Calculated values of the Young's modulus, elastic constant C12 and volume per atom for 7 crystals of the CsCl type are collected in the table. The calculations used r2SCAN in GPAW.

```
crystal  Young's modulus (GPa)  C12 (GPa)  volume per atom (Å³)
NaHg                      16.7         21                  25.1
ScCu                     112.3         72                  17.0
ZrRu                     226.6        108                  17.3
HfZn                     140.7        109                  17.7
HfRu                     275.8        110                  16.9
TiRu                     301.6        119                  14.5
GaNi                     138.9        170                  11.9
```

Of all the crystals listed, NaHg has the largest volume per atom (25.1 Å³) and GaNi the smallest (11.9 Å³). A larger volume per atom mostly goes with a lower elastic constant C12 in this table. Against this tendency, HfZn has a larger volume per atom than ScCu (17.7 Å³ against 17.0 Å³) and still a higher elastic constant C12 (109 GPa against 72 GPa). For TiRu 14.5 Å³, ZrRu 17.3 Å³, HfRu 16.9 Å³, where a single element moves down its group, the volume per atom shows no steady trend.